Results for crystals of space group R-3m: effective electron mass, elastic constant C33 and elastic constant C12

The effective electron mass, elastic constant C33 and elastic constant C12 shown here for 11 crystals of space group R-3m come from PBE+D3(BJ) calculations run in VASP 6.6.1. Mean atomic masses in the table follow from the formulas and are not results of the calculations.

```
crystal     electron mass (mₑ)  C33 (GPa)  mean atomic mass (u)  C12 (GPa)
NiO2                      1.02         36                    30       68.8
MgAl2Se2S2                0.21         53                    43       34.9
ZnCl2                     0.37         26                    45       30.6
GaS                       0.19         41                    51       29.9
Bi2S3                     0.20         41                   103       27.1
Sc2Se3                    0.53         54                    65       25.3
La2Se3                    0.96         33                   103       25.2
CdCl2                     0.37         23                    61       21.4
CdBr2                     0.27         23                    91       18.0
Cd2I3Cl                   0.45         20                   107       15.8
CdPbI4                    0.42         21                   138       13.4
```

Of all entries, Sc2Se3 has the highest elastic constant C33, at 54 GPa, and Cd2I3Cl the lowest, at 20 GPa. In most cases, the crystals whose elastic constant C33 is higher also have a higher elastic constant C12.

One exception is Sc2Se3: its elastic constant C33 is higher than that of NiO2 (54 GPa against 36 GPa), yet its elastic constant C12 is lower (25.3 GPa against 68.8 GPa). Of the crystals in the table, 4 contain cadmium. Their mean elastic constant C33 is 22 GPa, while the remaining ones average 41 GPa.